## Gap between filled and empty levels and substitution energy for a set of vanadium-doped crystals

For 9 vanadium-doped crystals, the gap between filled and empty levels and substitution energy were calculated with r2SCAN using VASP. The results are given below.

```
crystal	crystal structure	defect	gap between filled and empty levels (eV)	substitution energy (eV)
Ta3N5	Cmcm	V-doped, cell of 48 atoms	1.4	1.6
Ti2Si3C5	P3m1	V-doped, cell of 30 atoms	0.0	0.9
CuSbS2	Pnma	V-doped, cell of 32 atoms	0.0	0.2
GaN	zinc blende	V-doped, cell of 32 atoms	0.5	0.0
GaCuSe2	I-42d	V-doped, cell of 32 atoms	0.8	-0.1
ZnAg2GeTe4	I-4	V-doped, cell of 32 atoms	0.0	-0.2
Cu2SiS3	Cc	V-doped, cell of 36 atoms	0.1	-0.9
Ge2SnO6	C2/c	V-doped, cell of 36 atoms	0.9	-2.1
GeSn3O8	C2/m	V-doped, cell of 48 atoms	1.2	-2.2
```

The substitution energy varies without clear dependence on the gap between filled and empty levels in this table.